**Table of band gap, density of states near the Fermi level and mean nearest-neighbour distance for crystals of two elements**

This table covers 16 crystals of two elements. It gives their band gap, density of states near the Fermi level and mean nearest-neighbour distance, calculated with r2SCAN+D3(BJ). The program was VASP 6.6.1.

```
crystal  structure  band gap (eV)  DOS within 0.2 eV of the Fermi level (states/eV per atom)  mean nearest-neighbour distance (Å)
ZnBi2       P6/mmm            0.0                                                       0.47                               3.1856
GeS2      P6_3/mmc            0.0                                                       0.38                               2.4667
BiS2     CdI2 type            0.0                                                       0.72                               2.7753
HgBr     rock salt            0.0                                                       0.56                               3.0607
BiI      CsCl type            0.0                                                       0.83                               3.4723
VS2       P6_3/mmc            0.0                                                       0.16                               2.3511
Ca2P          R-3m            0.0                                                       0.51                               2.8243
GeP           R-3m            0.0                                                       0.04                               2.3339
GaSe        I4/mmm            0.0                                                       0.10                               2.4660
HBr      rock salt            0.0                                                       0.40                               2.4198
SnTe2       P6_3mc            0.0                                                       0.32                               2.9608
TiSe2       P6_3mc            0.0                                                       0.26                               2.5461
RuS2      P6_3/mmc            0.0                                                       0.80                               2.3652
GeC      rock salt            0.0                                                       0.39                               2.1632
CuSe          Pmmn            0.0                                                       0.44                               2.3998
CuO2          R-3m            0.0                                                       0.89                               1.9189
```

Of all entries, BiI has the largest mean nearest-neighbour distance: 3.4723 Å. At the other end is CuO2, with 1.9189 Å. In this table the mean nearest-neighbour distance and the density of states near the Fermi level show no clear relation. A close mean nearest-neighbour distance does not imply a close density of states near the Fermi level. For VS2 the values are 2.3511 Å and 0.16 states/eV per atom. For RuS2 they are 2.3652 Å and 0.80 states/eV per atom.